**A table of oxygen vacancies with their maximum shift of a host atom, outward shift of the neighbours and maximum gap near the Fermi level**

We calculated the maximum shift of a host atom, outward shift of the neighbours and maximum gap near the Fermi level for 10 oxygen vacancies with r2SCAN in VASP. The results are given in the table.

\begin{tabular}{lrrrrr}
\hline
crystal & crystal structure & defect & max. shift of a host atom (Å) & mean outward shift of neighbours (Å) & max. gap near the Fermi level (eV) \\
\hline
Cd2WMoO8 & P2 & O vacancy (site 1 of 4), cell of 23 atoms & 0.76 & -0.189 & 1.67 \\
WMoO6 & P4mm & O vacancy (next to 1 W), cell of 31 atoms & 0.45 & 0.452 & 0.58 \\
TaVO5 & Pnma & O vacancy (site 1 of 4), cell of 27 atoms & 0.34 & 0.319 & 1.53 \\
TiO2 & P6\_3/mmc & O vacancy (site 2 of 2), cell of 35 atoms & 0.24 & -0.188 & 2.67 \\
HfSiO4 & I4\_1/amd & O vacancy, cell of 35 atoms & 0.23 & -0.219 & 3.51 \\
Mg2Al3GaO8 & Cm & O vacancy (site 7 of 8), cell of 27 atoms & 0.23 & -0.133 & 2.91 \\
HfTi2VO8 & Pm & O vacancy (site 6 of 8), cell of 23 atoms & 0.21 & -0.007 & 2.44 \\
Ba2ZnGe2O7 & P-42\_1m & O vacancy (next to 1 Ge), cell of 23 atoms & 0.14 & -0.102 & 3.22 \\
ZrO2 & P4\_2/nmc & O vacancy, cell of 23 atoms & 0.09 & -0.058 & 2.99 \\
Na3ClO & Pm-3m & O vacancy, cell of 34 atoms & 0.07 & 0.060 & 1.55 \\
\hline
\end{tabular}

Reading down the column, we found the largest maximum gap near the Fermi level for the O vacancy in HfSiO4 (3.51 eV) and the smallest maximum gap near the Fermi level for the O vacancy in WMoO6 (0.58 eV). Crystals with a larger maximum gap near the Fermi level mostly had a smaller outward shift of the neighbours, though the tendency was not strict. This did not hold for the O vacancy in ZrO2 and the O vacancy in Cd2WMoO8. Although the maximum gap near the Fermi level was larger for the O vacancy in ZrO2 (2.99 eV) than for the O vacancy in Cd2WMoO8 (1.67 eV), the outward shift of the neighbours of the O vacancy in ZrO2 (-0.058 Å) was larger than that of the O vacancy in Cd2WMoO8 (-0.189 Å).